## Computed outward shift of the neighbours, gap between filled and empty levels and defect formation energy of point defects in crystals that contain selenium

For 9 point defects in crystals that contain selenium we compute the outward shift of the neighbours, gap between filled and empty levels and defect formation energy with PBE in Quantum ESPRESSO. The table gives the values.

| crystal | crystal structure | defect | mean outward shift of neighbours (Å) | gap between filled and empty levels (eV) | defect formation energy (eV) |
|---|---|---|---|---|---|
| MoTeSe | – | Se-on-Mo antisite, sheet, cell of 36 atoms | 0.16 | 0.000 | 4.19 |
| TaCu3Se4 | P-43m | Cu-on-Ta antisite, cell of 32 atoms | −0.04 | 0.000 | 4.01 |
| Cd8TeSe7 | Cm | Cd vacancy (site 7 of 8), cell of 31 atoms | −0.13 | 0.000 | 3.22 |
| ZnSe | wurtzite | Zn-on-Se antisite, cell of 36 atoms | 0.07 | 0.000 | 2.84 |
| ZrHfTi2Se8 | Pm | Se vacancy (site 4 of 8), cell of 23 atoms | 0.30 | 0.000 | 2.21 |
| Pb4Te2SeS | C2/m | Se-on-Pb antisite (next to 1 S, 2 Se and 3 Te), cell of 32 atoms | 0.02 | 0.220 | 1.83 |
| Pd2TeSe3 | P2_1 | Pd-on-Te antisite, cell of 24 atoms | −0.29 | 0.226 | 1.50 |
| ZnHgSeS | R3m | S vacancy, cell of 27 atoms | −0.33 | 1.150 | 1.33 |
| Cd2SeS | P-4m2 | S-on-Se antisite, cell of 32 atoms | −0.09 | 0.693 | −0.05 |

The largest value of the outward shift of the neighbours belongs to the Se vacancy in ZrHfTi2Se8 (0.30 Å) and the smallest to the S vacancy in ZnHgSeS (−0.33 Å). The gap between filled and empty levels and the outward shift of the neighbours tend to run in opposite directions: where the gap between filled and empty levels is larger, the outward shift of the neighbours is usually smaller. A comparison of the Se-on-Pb antisite in Pb4Te2SeS and the Cd vacancy in Cd8TeSe7 runs against this tendency. The Se-on-Pb antisite in Pb4Te2SeS has the larger gap between filled and empty levels of the two (0.220 eV against 0.000 eV), while its outward shift of the neighbours (0.02 Å) is larger than that of the Cd vacancy in Cd8TeSe7 (−0.13 Å).